# Maximum atomic spin moment, density, Fermi velocity and volume per atom of crystals that contain copper

I ran PBE calculations in GPAW 26.7.0 for 7 crystals that contain copper, and the table collects their maximum atomic spin moment, density, Fermi velocity and volume per atom.

| crystal | structure | max. spin moment of an atom (μB) | density (g/cm³) | mean Fermi velocity (×10⁵ m/s) | volume per atom (Å³) |
|---|---|---|---|---|---|
| TiCoNiCu | P4mm | 0.589 | 7.75 | 2.547 | 12.3 |
| MnZn2Cu | P4/mmm | 2.740 | 7.83 | 5.316 | 13.2 |
| TiCoCuPd | P4mm | 0.423 | 8.58 | 2.524 | 13.4 |
| CoCu | P-3m1 | 1.673 | 8.84 | 4.832 | 11.5 |
| CoCu | CsCl type | 1.501 | 8.85 | 3.017 | 11.5 |
| Co2NiCu | P-6m2 | 1.717 | 8.88 | 3.140 | 11.2 |
| NiCu2Pt | Cmmm | 0.277 | 12.33 | 2.710 | 12.8 |

Maximum atomic spin moment ranges from 0.277 μB for NiCu2Pt up to 2.740 μB for MnZn2Cu. As a rule, the higher the Fermi velocity, the larger the maximum atomic spin moment, although the trend is not strict. One case against the trend: for CoCu (P-3m1) the Fermi velocity is 4.832 ×10⁵ m/s and the maximum atomic spin moment is 1.673 μB, for Co2NiCu the Fermi velocity is 3.140 ×10⁵ m/s and the maximum atomic spin moment is 1.717 μB. The higher Fermi velocity here comes with the smaller maximum atomic spin moment.

With PBE, volumes usually come out slightly too large, which makes the densities slightly too low.